The table below lists the densities of 8 crystals that contain vanadium, as calculated with vdW-DF3-opt1 in Quantum ESPRESSO. The column for mean atomic mass follows from the formula of each crystal and does not depend on the calculations.

| crystal | structure | density (g/cm³) | mean atomic mass (u) |
|---|---|---|---|
| VW2 | I4/mmm | 15.689 | 139.54 |
| Ta2V | I4/mmm | 14.144 | 137.61 |
| TaV2 | cubic Laves | 10.696 | 94.28 |
| TaV2Ge6 | C222 | 8.876 | 79.85 |
| ZrTaV4 | F-43m | 8.627 | 79.32 |
| Nb4V2C3 | P-3m1 | 7.303 | 56.62 |
| V3Ge | Pm-3n | 7.168 | 56.36 |
| V3Ni2 | I4/mmm | 7.623 | 54.04 |

At the upper end of the range of densities stands VW2 with 15.689 g/cm³, and at the lower end V3Ge with 7.168 g/cm³. As a rule, those crystals whose density is higher also have a mean atomic mass that is higher.

Not every crystal fits. V3Ni2 has a higher density than Nb4V2C3 (7.623 g/cm³ against 7.303 g/cm³), but a lower mean atomic mass (54.04 u against 56.62 u). In spite of heavier atoms, Nb4V2C3 falls below V3Ni2 in density, since the volume per atom of Nb4V2C3, 12.87 Å³, is greater than that of V3Ni2, 11.77 Å³.